## Results for crystals of space group P3m1 that contain selenium: band gaps

The values of band gaps shown here for 15 crystals of space group P3m1 that contain selenium were obtained from calculations with LAK, run in VASP. All crystals were first relaxed with PBE, and the calculations were then performed on the relaxed structures. The mean atomic mass is not a result of the calculations, but follows directly from the chemical formula.

| crystal | band gap (eV) | mean atomic mass (u) |
|---|---|---|
| Cd6Se5S | 1.37 | 91.8 |
| Be2CdHgSe4 | 1.28 | 80.9 |
| Be3Cd3Se5S | 1.76 | 65.9 |
| ZrHfSnSe6 | 0.00 | 95.8 |
| GePb2SeS2 | 0.97 | 105.0 |
| Cd3Sn3Se5S | 0.66 | 93.4 |
| ZnCdTeSe | 1.40 | 96.1 |
| Mg6Se5S | 3.68 | 47.7 |
| SnPb2SeS2 | 0.69 | 112.7 |
| Cd2TeSe | 0.84 | 107.8 |
| LiInTeSe | 0.80 | 82.1 |
| LiYTeSe | 1.54 | 75.6 |
| Zn3Cd3Se5S | 1.51 | 80.0 |
| MgZn2SeS2 | 2.65 | 49.7 |
| Cd3Hg3Se5S | 0.19 | 113.8 |

In band gap, the table spans from ZrHfSnSe6, at 0.00 eV, up to Mg6Se5S, at 3.68 eV. Crystals with a larger band gap tend to have a lower mean atomic mass, though not in every case. The tendency does not hold for ZnCdTeSe and LiInTeSe. Although the band gap of ZnCdTeSe is larger (1.40 eV compared with 0.80 eV), its mean atomic mass of 96.1 u is higher than the 82.1 u of LiInTeSe. Here, too, the tendency does not hold. For GePb2SeS2, the band gap is larger than for Cd3Sn3Se5S (0.97 eV and 0.66 eV), whereas the mean atomic mass is higher (105.0 u and 93.4 u).